Listed below are 8 crystals with the cubic perovskite structure that contain oxygen with their density, lattice parameter a and shear modulus, all calculated with MACE-MPA-0 in MACE 0.3.16.

| crystal | density (g/cm³) | a (Å) | shear modulus (GPa) |
|---|---|---|---|
| CaSiO3 | 4.125 | 3.603 | 170 |
| AlBiO3 | 8.548 | 3.807 | 103 |
| YGaO3 | 6.053 | 3.841 | 93 |
| LiNbO3 | 3.852 | 3.994 | 82 |
| TiSnO3 | 5.810 | 3.943 | 79 |
| BaNbO3 | 6.460 | 4.151 | 71 |
| PaBaO3 | 7.680 | 4.482 | 52 |
| ScAgO3 | 5.186 | 4.006 | 29 |

Among all entries, CaSiO3 shows the highest shear modulus (170 GPa) and ScAgO3 the lowest (29 GPa). Across the table, shear modulus mostly falls as lattice parameter a increases, so a larger lattice parameter a tends to mean a lower shear modulus. LiNbO3 and TiSnO3 run against this tendency: LiNbO3 has the larger lattice parameter a of the two (3.994 Å against 3.943 Å), yet its shear modulus is higher (82 GPa against 79 GPa).